## Formation energy, Fermi velocity and density of states near the Fermi level for a set of crystals of two elements

For 11 crystals of two elements, the table gives the formation energy, Fermi velocity and density of states near the Fermi level. The calculations used r2SCAN as implemented in GPAW 26.7.0. Mean atomic masses are taken from the formulas, not from the calculations.

```
crystal  structure  mean atomic mass (u)  formation energy (eV/atom)  mean Fermi velocity (×10⁵ m/s)  DOS within 0.2 eV of the Fermi level (states/eV per atom)
ScCu2       I4/mmm                    57                      -0.266                             5.3                                                        0.4
LaAl2       P6/mmm                    64                      -0.509                             5.2                                                        0.5
TiRu          Imma                    74                      -0.578                             4.1                                                        0.7
NiTe     NiAs type                    93                      -0.158                             5.0                                                        0.6
WN        wurtzite                    99                      -0.144                             4.1                                                        0.7
TaGe2       I4/mmm                   109                      -0.157                             8.4                                                        0.3
NaHg          R-3m                   112                      -0.163                             9.7                                                        0.4
NbW           R-3m                   138                       0.441                             5.1                                                        1.1
WMo           Imma                   140                      -0.003                             7.5                                                        0.5
TiTa3         Cmmm                   148                       0.045                             3.5                                                        1.5
PdBi     NiAs type                   158                      -0.305                             9.0                                                        0.4
```

Where the density of states near the Fermi level is higher, the Fermi velocity is usually lower. For NaHg and TaGe2 the order is not as expected. NaHg has a higher density of states near the Fermi level (0.4 states/eV per atom against 0.3 states/eV per atom) and a higher Fermi velocity (9.7 ×10⁵ m/s against 8.4 ×10⁵ m/s). NaHg has the highest Fermi velocity, at 9.7 ×10⁵ m/s, and TiTa3 the lowest, at 3.5 ×10⁵ m/s.